### Results for point defects in crystals that contain selenium: maximum shift of a host atom, gap between filled and empty levels and defect formation energy

Calculations with PBE in Quantum ESPRESSO yield the maximum shift of a host atom, gap between filled and empty levels and defect formation energy of the 8 point defects in crystals that contain selenium in the table.

```
crystal     crystal structure                                                                   defect  max. shift of a host atom (Å)  gap between filled and empty levels (eV)  defect formation energy (eV)
ZnHgSeS                  P3m1                        Zn-on-Hg antisite (site 4 of 4), cell of 48 atoms                          0.210                                      0.00                        -1.309
CdHgTeSe                 Pmm2                                        Cu interstitial, cell of 33 atoms                          0.234                                      0.00                         1.134
Cd3TeSeS                 P3m1                                        Cd interstitial, cell of 25 atoms                          0.159                                      0.00                         1.828
CdHgSeS                  P3m1                                        Li interstitial, cell of 37 atoms                          0.184                                      0.00                        -0.969
Cd2SeS                  P-4m2                                       S-on-Se antisite, cell of 32 atoms                          0.086                                      0.69                        -0.054
Ge4TeSe2S                 R3m                                        Te interstitial, cell of 33 atoms                          2.856                                      0.37                         1.879
Hg2SeS                   P3m1  Se vacancy, −0.75% biaxial strain in the (0001) plane, cell of 35 atoms                          0.556                                      0.00                         1.865
ZrHfTi2Se8                 Pm                               Ti vacancy (site 1 of 2), cell of 23 atoms                          1.335                                      0.09                         4.524
```

Of the crystals listed, the Te interstitial in Ge4TeSe2S has the largest maximum shift of a host atom, at 2.856 Å, and the S-on-Se antisite in Cd2SeS the smallest maximum shift of a host atom, at 0.086 Å. Crystals with a larger maximum shift of a host atom tend to have a higher defect formation energy as well. A counterexample is the Zn-on-Hg antisite in ZnHgSeS, whose maximum shift of a host atom of 0.210 Å is larger than the 0.159 Å of the Cd interstitial in Cd3TeSeS, while its defect formation energy, -1.309 eV, is lower than the 1.828 eV found for the Cd interstitial in Cd3TeSeS. Averaged over the 4 crystals that contain cadmium, the maximum shift of a host atom is 0.166 Å, against 1.239 Å for the rest.

Each defect is neutral, and its energy refers to exchange of atoms with the pure elements.